The table lists maximum zone-centre phonon frequency without LO shift, density, basal-plane lattice thermal conductivity at 300 K and elastic constant C11 for 6 crystals that contain cadmium, all calculated at the PBEsol level with VASP.

```
crystal            max. phonon at Γ, no LO shift (cm⁻¹)  density (g/cm³)  basal-plane lattice thermal conductivity at 300 K (W/(m K))  C11 (GPa)
Zn3CdO4 (P-4m2)                                  520.97            6.027                                                        18.63     192.09
ZnCdO2 (P-4m2)                                   495.39            6.268                                                        18.93     170.26
CdS (P6_3mc)                                     296.78            4.835                                                        11.86      87.11
ZnCd2Te3 (I-4m2)                                 173.60            5.815                                                         5.32      70.40
Mg2BeCd2Te5 (R3m)                                465.09            4.865                                                         3.79      60.72
MgCdSe2 (I-42d)                                  288.58            4.507                                                         4.96      60.71
```

- Broadly, where the basal-plane lattice thermal conductivity at 300 K is higher, the elastic constant C11 is higher too.
- Not every pair fits. ZnCdO2 has 18.93 W/(m K) for the basal-plane lattice thermal conductivity at 300 K and Zn3CdO4 has 18.63 W/(m K), but the elastic constant C11 of ZnCdO2 (170.26 GPa) is lower than that of Zn3CdO4 (192.09 GPa).
- Between Mg2BeCd2Te5 (3.79 W/(m K)) and ZnCdO2 (18.93 W/(m K)) lies the whole spread of basal-plane lattice thermal conductivity at 300 K in this table.